# Table of density, linear thermal expansion coefficient at 300 K and heat capacity at 300 K for crystals of space group P-43m that contain sulfur

The following table reports calculated density, linear thermal expansion coefficient at 300 K and heat capacity at 300 K for 9 crystals of space group P-43m that contain sulfur. The calculations were made with PET-OMAD-S, and UPET 0.3.1 was used throughout.

| crystal | density (g/cm³) | linear thermal expansion at 300 K (×10⁻⁶/K) | isobaric heat capacity at 300 K (J/(K·mol of atoms)) |
|---|---|---|---|
| Cd4Se3S | 5.472 | 3 | 23.90 |
| Zn4SO3 | 5.300 | 5 | 21.06 |
| Cd4Te3S | 5.667 | 5 | 24.18 |
| Zn3CdS4 | 4.420 | 6 | 22.78 |
| Be4TeS3 | 3.364 | 7 | 19.16 |
| Zn4Se3S | 5.111 | 7 | 23.53 |
| Be4Te3S | 4.687 | 8 | 20.39 |
| K7NaS4 | 1.855 | 30 | 25.05 |
| K5Na3S4 | 1.848 | 30 | 24.95 |

- Of the crystals in the table, Cd4Te3S has the highest density, at 5.667 g/cm³, and K5Na3S4 the lowest, at 1.848 g/cm³.
- The linear thermal expansion coefficient at 300 K generally decreases as the density increases. Where the density is higher, the linear thermal expansion coefficient at 300 K is for the most part smaller.
- The tendency does not hold for Zn4Se3S and Zn3CdS4. With a density of 5.111 g/cm³, Zn4Se3S lies above Zn3CdS4 at 4.420 g/cm³, yet the linear thermal expansion coefficient at 300 K of Zn4Se3S is larger, with 7 ×10⁻⁶/K against 6 ×10⁻⁶/K.
- The mean density is 5.186 g/cm³ for the 3 crystals that contain cadmium, as against 3.694 g/cm³ for the rest of the table.